## Calculated mean nearest-neighbour distance, band gap and density of crystals of space group R-3m

Here we give the mean nearest-neighbour distance, band gap and density of 16 crystals of space group R-3m. The values come from PBE+D4 calculations in VASP.

```json
[
  {"crystal": "Bi2Te3", "mean nearest-neighbour distance (Å)": 3.1036, "band gap (eV)": 0.26, "density (g/cm³)": 7.915},
  {"crystal": "Bi2Se3", "mean nearest-neighbour distance (Å)": 2.9048, "band gap (eV)": 0.15, "density (g/cm³)": 7.728},
  {"crystal": "Sb", "mean nearest-neighbour distance (Å)": 2.9351, "band gap (eV)": 0.00, "density (g/cm³)": 6.811},
  {"crystal": "Sb2Te3", "mean nearest-neighbour distance (Å)": 3.0346, "band gap (eV)": 0.00, "density (g/cm³)": 6.619},
  {"crystal": "In2Se3", "mean nearest-neighbour distance (Å)": 2.7205, "band gap (eV)": 0.00, "density (g/cm³)": 6.216},
  {"crystal": "Sb2Se3", "mean nearest-neighbour distance (Å)": 2.8355, "band gap (eV)": 0.00, "density (g/cm³)": 6.078},
  {"crystal": "As2Se3", "mean nearest-neighbour distance (Å)": 2.6577, "band gap (eV)": 0.17, "density (g/cm³)": 5.738},
  {"crystal": "NaInO2", "mean nearest-neighbour distance (Å)": 2.2803, "band gap (eV)": 2.00, "density (g/cm³)": 5.581},
  {"crystal": "MgI2", "mean nearest-neighbour distance (Å)": 2.9130, "band gap (eV)": 3.25, "density (g/cm³)": 4.558},
  {"crystal": "Mg3ZnO4", "mean nearest-neighbour distance (Å)": 2.1108, "band gap (eV)": 3.27, "density (g/cm³)": 4.408},
  {"crystal": "AgHF2", "mean nearest-neighbour distance (Å)": 1.4805, "band gap (eV)": 1.60, "density (g/cm³)": 4.227},
  {"crystal": "Sr2HN", "mean nearest-neighbour distance (Å)": 2.6381, "band gap (eV)": 1.79, "density (g/cm³)": 4.053},
  {"crystal": "CuCl2", "mean nearest-neighbour distance (Å)": 2.4211, "band gap (eV)": 0.00, "density (g/cm³)": 3.779},
  {"crystal": "LiAlO2", "mean nearest-neighbour distance (Å)": 1.9631, "band gap (eV)": 6.43, "density (g/cm³)": 3.403},
  {"crystal": "S", "mean nearest-neighbour distance (Å)": 2.5438, "band gap (eV)": 0.00, "density (g/cm³)": 3.235},
  {"crystal": "NaHF2", "mean nearest-neighbour distance (Å)": 1.4420, "band gap (eV)": 6.88, "density (g/cm³)": 2.115}
]
```

The mean nearest-neighbour distance is largest for Bi2Te3 (3.1036 Å) and smallest for NaHF2 (1.4420 Å). As a rule, the mean nearest-neighbour distance is larger where the density is higher. The rule does not always hold. Compare AgHF2 and S: density 4.227 g/cm³ and 3.235 g/cm³, mean nearest-neighbour distance 1.4805 Å and 2.5438 Å. Here the crystal with the higher density has the smaller mean nearest-neighbour distance, against the trend. A further case does not fit either. For In2Se3 the density is 6.216 g/cm³, and for MgI2 it is 4.558 g/cm³. The density of In2Se3 is therefore higher. Its mean nearest-neighbour distance, however, is smaller: 2.7205 Å for In2Se3 and 2.9130 Å for MgI2. In the series As2Se3 2.6577 Å, Sb2Se3 2.8355 Å, Bi2Se3 2.9048 Å, one element moves down its group. The mean nearest-neighbour distance rises at each step.